### Calculated change in volume per atom, distance to the site's neighbours and maximum gap near the Fermi level for point defects in crystals that contain germanium

The table below lists the change in volume per atom, distance to the site's neighbours and maximum gap near the Fermi level of 9 point defects in crystals that contain germanium, all calculated with r2SCAN in VASP 6.6.1.

```
crystal,crystal structure,defect,change in volume (%),mean distance to neighbours (Å),max. gap near the Fermi level (eV)
Mg3ZnGe2O8,R-3m,"Si-doped, cell of 28 atoms",-1.672,1.6723,3.35
Si7Ge,Pm,7.14% P,-1.053,2.3575,0.24
GeSnN2,Ima2,"In-doped, cell of 32 atoms",-0.424,2.3076,0.56
Si3Ge,Cm,25% As,-0.233,2.4176,0.36
Si3Ge5,P3m1,"Al-doped, cell of 32 atoms",0.336,2.4297,0.47
SiGe2Sn3N8,Pm,6.25% C,0.949,1.9373,1.23
Si5GeN8,R-3m,"O-doped, cell of 28 atoms",1.032,1.9768,2.73
TiGeO4,Cmmm,12.5% N,2.267,1.9859,1.45
GeSn3O8,Immm,"H-doped, cell of 24 atoms",2.425,2.1607,1.98
```

The distances to the site's neighbours and maximum gaps near the Fermi level broadly run against each other: where the distance to the site's neighbours is larger, the maximum gap near the Fermi level is mostly smaller. The trend does not hold for Al-doped Si3Ge5 and Si7Ge with 7.14% P. Although the distance to the site's neighbours of Al-doped Si3Ge5 is larger (2.4297 Å compared with 2.3575 Å), its maximum gap near the Fermi level of 0.47 eV is larger than the 0.24 eV of Si7Ge with 7.14% P.